Crystals with the wurtzite structure, lattice parameter a, Debye temperature and shear modulus

The table holds the lattice parameter a, Debye temperature and shear modulus of 11 crystals with the wurtzite structure. All values are my own calculations with MACE-MPA-0+D3(BJ), run in MACE 0.3.16.

```
crystal	a (Å)	elastic Debye temperature (K)	shear modulus (GPa)
CdTe	4.63	138	10
CdS	4.15	178	11
CdSe	4.34	159	12
CdO	3.67	207	16
InSb	4.62	181	18
ZnTe	4.33	204	20
AgH	3.13	272	27
InP	4.18	276	28
ZnO	3.26	387	39
GaP	3.85	383	41
InN	3.57	366	51
```

Crystals with a larger lattice parameter a mostly have a lower Debye temperature, though not without exceptions. An exception I find is GaP, whose lattice parameter a (3.85 Å) is larger than that of AgH (3.13 Å) while its Debye temperature (383 K) is higher than that of AgH (272 K). I find the lattice parameter a increasing at every step of the series CdO 3.67 Å, CdS 4.15 Å, CdSe 4.34 Å, CdTe 4.63 Å. The largest lattice parameter a here belongs to CdTe, at 4.63 Å. At the other end is AgH, with 3.13 Å.